The table below lists the density, mean nearest-neighbour distance and formation energy of 20 crystals that contain phosphorus, all calculated with PET-OMAD-S in UPET.

| crystal | structure | density (g/cm³) | mean nearest-neighbour distance (Å) | formation energy (eV/atom) |
|---|---|---|---|---|
| Ba3P2S8 | P-3m1 | 3.8 | 2.286 | -1.307 |
| Lu4Sb2AsP | P2/m | 9.0 | 2.817 | -1.106 |
| YPbPSe | P4/mmm | 6.7 | 2.919 | -1.003 |
| LiYZnP2 | Pmmm | 4.6 | 2.547 | -0.777 |
| Ta5P6 | P6_3/mcm | 10.2 | 2.489 | -0.627 |
| SrSiP | R3 | 3.6 | 2.606 | -0.504 |
| Al2AsP | Pmm2 | 3.1 | 2.404 | -0.495 |
| Al3As2P | Imm2 | 3.3 | 2.400 | -0.475 |
| Al3InAs2P2 | P-4m2 | 3.7 | 2.433 | -0.418 |
| Al4SbP3 | R3m | 3.0 | 2.397 | -0.407 |
| Al3In2P5 | R3m | 3.5 | 2.409 | -0.398 |
| Al7SbAs5P | R3m | 3.6 | 2.452 | -0.385 |
| TaW3Mo2B2P2 | Pm | 13.1 | 2.317 | -0.356 |
| RbBaInP2 | P-4m2 | 3.4 | 3.039 | -0.309 |
| InP | wurtzite | 4.8 | 2.544 | -0.200 |
| InB3P4 | R3m | 3.9 | 2.036 | -0.155 |
| B5As2PN2 | R3m | 4.4 | 1.755 | -0.097 |
| In2B3P5 | Imm2 | 4.3 | 2.098 | -0.060 |
| Au3PS4 | I-42m | 7.6 | 2.239 | 0.031 |
| InBP2 | R3m | 4.4 | 2.118 | 0.125 |

- The density ranges from 3.0 g/cm³ for Al4SbP3 up to 13.1 g/cm³ for TaW3Mo2B2P2.
- We looked for a connection between the density and the formation energy in these data, but there is no clear one.
- The mean density is 3.4 g/cm³ among the 6 crystals that contain aluminium, compared with 6.0 g/cm³ among the rest.